# Crystals that contain nickel: formation energy, mean nearest-neighbour distance and density of states at the Fermi level

Below are formation energy, mean nearest-neighbour distance and density of states at the Fermi level of 12 crystals that contain nickel. We calculated them with the unnamed plane-wave code at the PBEsol level.

```
crystal       structure  formation energy (eV/atom)  mean nearest-neighbour distance (Å)  DOS at the Fermi level (states/eV per atom)
MnFeNi6          P4/mmm                      -0.090                                 2.46                                         0.77
NiSbO3             P4mm                      -0.923                                 1.96                                         0.41
Co3Ni3W2           Pmmm                      -0.035                                 2.49                                         1.14
NiPt2IrSi4           Pm                      -0.725                                 2.37                                         0.24
CoNi3Si4             Pm                      -0.612                                 2.26                                         0.25
Fe3Co2Ni2            Cm                       0.043                                 2.37                                         1.06
NiSi          rock salt                      -0.032                                 2.34                                         0.59
MnCo2Ni3           C2/m                       0.005                                 2.43                                         1.04
NiCuSi4            R-3m                      -0.158                                 2.36                                         0.31
Mg2Ni4RhRuC2     I4/mmm                      -0.180                                 2.07                                         0.60
CoNi3Si4             R3                      -0.573                                 2.33                                         0.24
VNiAg              Imm2                       0.143                                 2.55                                         0.74
```

Among the entries, 5 contain silicon. Their density of states at the Fermi level averages 0.33 states/eV per atom, while the other crystals average 0.82 states/eV per atom. On the whole, the formation energy is higher in crystals whose density of states at the Fermi level is higher. An example against the trend: Co3Ni3W2 has a density of states at the Fermi level of 1.14 states/eV per atom, VNiAg one of 0.74 states/eV per atom. The formation energy of Co3Ni3W2 is -0.035 eV/atom, which is lower than 0.143 eV/atom for VNiAg.